For 9 films that contain silicon, the surface energy, work function and density of states near the Fermi level below were calculated with PBE in GPAW.

| crystal | crystal structure | film | surface energy (J/m²) | work function (eV) | DOS within 0.2 eV of the Fermi level (states/eV per atom) |
|---|---|---|---|---|---|
| NbSiC2(11-20) | P6_3mc | 6.4 Å | 1.68 | 3.76 | 0.322 |
| VWSi2Ge2(010) | Cmmm | 16.1 Å | 1.65 | 4.46 | 0.494 |
| ZrSi2(001) | Cmcm | 5.5 Å | 1.62 | 4.28 | 0.515 |
| WSiGe(100) | I4mm | 8.2 Å | 2.22 | 4.83 | 0.557 |
| HfTiSi2(100) | Pmn2_1 | 3.7 Å | 1.90 | 4.14 | 0.718 |
| TaSi2(0001) | P6_422 | 11.0 Å | 2.35 | 4.20 | 0.743 |
| VSi2(0001) | P6_422 | 4.2 Å | 2.05 | 4.32 | 0.809 |
| TiNiSi(100) | Pnma | 6.2 Å | 2.60 | 4.60 | 0.828 |
| Mn3Si(110) | Fm-3m | 6.0 Å | 2.68 | 4.65 | 1.165 |

As a rule, a higher surface energy goes with a higher density of states near the Fermi level in this table. One exception: NbSiC2(11-20) has a higher surface energy than ZrSi2(001) (1.68 J/m² against 1.62 J/m²), while its density of states near the Fermi level is lower (0.322 states/eV per atom against 0.515 states/eV per atom). The highest surface energy belongs to Mn3Si(110), the lowest to ZrSi2(001).